Calculated Fermi velocity, density of states near the Fermi level and density of crystals that contain titanium

We calculated the Fermi velocity, density of states near the Fermi level and density of 11 crystals that contain titanium with TM, using VASP. The results are shown in the table below. Do not count the mean atomic mass among the results. You can work it out from the formula.

```
crystal           mean Fermi velocity (×10⁵ m/s)  mean atomic mass (u)  DOS within 0.2 eV of the Fermi level (states/eV per atom)  density (g/cm³)
TiAl2Co (P4/mmm)                           3.137                 40.19                                                       0.73             4.94
TiSn (NiAs type)                           2.812                 83.29                                                       0.71             6.44
TiNbN2 (Pmm2)                              2.785                 42.20                                                       0.62             6.81
TiCu (P4/nmm)                              3.799                 55.71                                                       0.62             6.63
TiSi (NiAs type)                           5.093                 37.98                                                       0.56             4.31
TiAu (P4/nmm)                              4.016                122.42                                                       0.51            12.24
TiGe (NiAs type)                           3.347                 60.25                                                       0.50             5.71
TiAl2Ni (P4/mmm)                           3.861                 40.13                                                       0.49             4.87
TiVB2 (Amm2)                               3.734                 30.11                                                       0.46             5.16
TiAl2Pt (P4/mmm)                           3.792                 74.23                                                       0.36             8.19
TiS (WC type)                              2.301                 39.96                                                       0.17             4.53
```

Now compare mean atomic mass and density. Crystals with a higher mean atomic mass mostly have a higher density as well. This is a tendency, not a strict rule. The trend does not hold for every pair. Compare TiSn with TiNbN2. The mean atomic mass of TiSn is 83.29 u, that of TiNbN2 is 42.20 u. But the density of TiSn is lower, at 6.44 g/cm³ against 6.81 g/cm³.

TiSn is less dense than TiNbN2, even though its atoms are heavier. The reason is that they take up more room: 21.5 Å³ per atom against 10.3 Å³. In this set, TiAu has the highest density: 12.24 g/cm³. TiSi lies at the other end, with 4.31 g/cm³. Take the series TiSi 4.31 g/cm³, TiGe 5.71 g/cm³, TiSn 6.44 g/cm³. One element is swapped for the next one down its group. Each swap raises the density.